Mean nearest-neighbour distance and maximum atomic spin moment of crystals that contain indium

Below you will find 8 crystals that contain indium, together with their mean nearest-neighbour distance and maximum atomic spin moment. These numbers were calculated using the unnamed code and PBE. The mean atomic mass in the table is not a result of the calculations. It follows directly from the chemical formula.

| crystal | structure | mean nearest-neighbour distance (Å) | mean atomic mass (u) | max. spin moment of an atom (μB) |
|---|---|---|---|---|
| GdLuIn2 | Heusler | 3.252 | 140.47 | 7.0 |
| In7Mo | Im-3m | 3.161 | 112.46 | 1.8 |
| In2CoAu6Pd | P3m1 | 2.707 | 157.68 | 1.8 |
| In4CoNi5AgPd | Pmm2 | 2.571 | 85.50 | 0.9 |
| Mn3In2Co6Sb | P-3m1 | 2.560 | 72.48 | 3.1 |
| Mn3Ga2InNi6 | P-3m1 | 2.485 | 64.27 | 3.4 |
| GdSc4In3O12 | P3m1 | 2.164 | 43.68 | 6.7 |
| Ti3InO6 | R3 | 2.020 | 35.44 | 0.7 |

- Of the crystals in the table, GdLuIn2 has the largest mean nearest-neighbour distance, at 3.252 Å, and Ti3InO6 has the smallest, at 2.020 Å.
- As a rule, crystals with a larger mean nearest-neighbour distance also have a higher mean atomic mass, though there are exceptions.
- Compared with In2CoAu6Pd, GdLuIn2 has the larger mean nearest-neighbour distance (3.252 Å against 2.707 Å), yet its mean atomic mass of 140.47 u is lower than the 157.68 u of In2CoAu6Pd.